**Computed distance to the site's neighbours and change in volume per atom for a set of point defects in crystals that contain aluminium**

We report the distance to the site's neighbours and change in volume per atom of 10 point defects in crystals that contain aluminium. Every value results from a calculation with PET-OMat-S in UPET.

```
crystal,crystal structure,defect,mean distance to neighbours (Å),change in volume (%)
Ti3Al8Mo,Imm2,12.5% Ga,2.8242,-0.272
AlGa5As6,Cm,20% Sn,2.6819,5.860
AlGa5Ru6,Pmmm,16.7% Cu,2.7031,0.119
NbAl3,I4/mmm,2.08% In,2.8923,0.665
Al2Cu,I4/mcm,12.5% Ir,2.5716,1.188
Al2O3,R-3c,"Ce-doped, cell of 40 atoms",2.2680,4.862
V2AlC,P6_3/mmc,25% Zn,2.8250,0.019
AlN,wurtzite,"4.17% Pb, +1% biaxial strain in the (0001) plane",2.1537,1.446
NaAlGe,P4/nmm,25% Hf,3.2310,-5.445
TaAlRu2,P4/mmm,25% Ge,2.6592,0.254
```

Of all entries, AlGa5As6 with 20% Sn shows the largest change in volume per atom, at 5.860 %, while NaAlGe with 25% Hf shows the smallest change in volume per atom, at -5.445 %. A larger distance to the site's neighbours mostly goes with a smaller change in volume per atom in this set. One exception is AlGa5As6 with 20% Sn: its distance to the site's neighbours is larger than that of Al2Cu with 12.5% Ir (2.6819 Å against 2.5716 Å), yet its change in volume per atom is larger (5.860 % against 1.188 %).